Here we compare effective hole mass and minimum direct gap for 10 crystals that contain selenium. The values come from calculations with GLLB-SC, run in GPAW. The structures were relaxed beforehand with rVV10, a different method. The formula fixes the mean atomic mass. It is not an output of the calculations.

```
crystal,structure,mean atomic mass (u),hole mass (mₑ),minimum direct gap (eV)
Sn3Pb3Te3SeS2,Cm,125,0.13,0.806
SnPb3TeSe3,Pm,138,0.15,0.562
Ga4TeSe3,P3m1,80,0.20,0.779
GeSnBi4Se8,C2/m,119,0.22,0.789
Ge2SeS,Pmn2_1,64,0.40,1.981
Ge3SnTeSe3,Pm,88,0.41,0.922
Sc2Ge2Se5,P-3m1,70,0.45,1.419
W4Te7Se,Pm,142,0.52,1.086
Ge2TeSe,Pmc2_1,88,0.53,1.063
Mo4Te7Se,Pm,113,1.90,1.122
```

Of all the crystals here, Mo4Te7Se has the largest effective hole mass. Its value is 1.90 mₑ. The smallest effective hole mass is that of Sn3Pb3Te3SeS2, 0.13 mₑ. There is a tendency here. Crystals with a larger minimum direct gap mostly show a larger effective hole mass too. Ge2SeS goes against this. Its minimum direct gap is larger than that of Ge2TeSe, 1.981 eV against 1.063 eV. Yet its effective hole mass is smaller: 0.40 mₑ against 0.53 mₑ. Calculations of this kind do not show whether all of these crystals can be made. Some exist only on paper.